**Overview of lattice parameter b, bulk modulus, shear modulus and maximum zone-centre phonon frequency without LO shift for crystals of space group P2/m that contain mercury**

The table below gives the lattice parameter b, bulk modulus, shear modulus and maximum zone-centre phonon frequency without LO shift of 7 crystals of space group P2/m that contain mercury, all calculated with MACE-MPA-0 in MACE.

```
crystal	b (Å)	bulk modulus (GPa)	shear modulus (GPa)	max. phonon at Γ, no LO shift (cm⁻¹)
HgSnPb2Te4	4.5223	37.63	11	101.42
ZnHgPb6Se8	4.4302	25.32	15	298.21
Hg4Te2SeS	4.1992	51.68	13	134.19
GaHgS2Cl	3.5030	42.33	12	354.34
Mg5HgO6	3.0842	139.36	72	576.73
Al5Hg	3.0466	65.22	10	237.78
CoHgPt2O4	2.9328	124.45	43	546.04
```

HgSnPb2Te4 has the largest lattice parameter b in the table, at 4.5223 Å, and CoHgPt2O4 the smallest, at 2.9328 Å. The table suggests that the lattice parameter b tends to be smaller in crystals whose bulk modulus is higher, at least as a rule. There are exceptions, such as HgSnPb2Te4 compared with ZnHgPb6Se8. The bulk modulus is higher for HgSnPb2Te4, at 37.63 GPa rather than 25.32 GPa, and yet the lattice parameter b is larger, at 4.5223 Å rather than 4.4302 Å.